**Maximum atomic spin moment and gap between filled and empty levels across point defects in crystals that contain germanium**

The table below lists the maximum atomic spin moment and gap between filled and empty levels of 9 point defects in crystals that contain germanium, all calculated with HSE06 in VASP 6.6.1. The atomic positions and cells were relaxed with PBEsol first, and the calculations here were run on those structures.

```
crystal     crystal structure                                      defect  max. spin moment of an atom (μB)  gap between filled and empty levels (eV)
Mg2GeSnO6                  R3                Ge vacancy, cell of 39 atoms                              0.63                                     0.000
Sc2Ge2O7                 C2/m                  Ga-doped, cell of 33 atoms                              0.40                                     0.093
GeSnO4                   Cmmm                   V-doped, cell of 24 atoms                              0.99                                     3.087
Ge3SnO8                  Immm  Ge vacancy (site 2 of 2), cell of 35 atoms                              0.62                                     0.000
GeSnS4                      –                               25% Al, sheet                              0.07                                     0.255
Ge3N4                   I-43d                   C-doped, cell of 28 atoms                              0.41                                     2.381
Si2GeSn3N8                 Pm                                     6.25% C                              0.41                                     1.874
GeBiSbSe4                   –           Sn-doped, sheet, cell of 28 atoms                              0.11                                     0.000
SiGe5N8                    Pm  Ge vacancy (site 5 of 5), cell of 27 atoms                              0.79                                     0.000
```

The gap between filled and empty levels and the maximum atomic spin moment don't appear to be related in any obvious way here.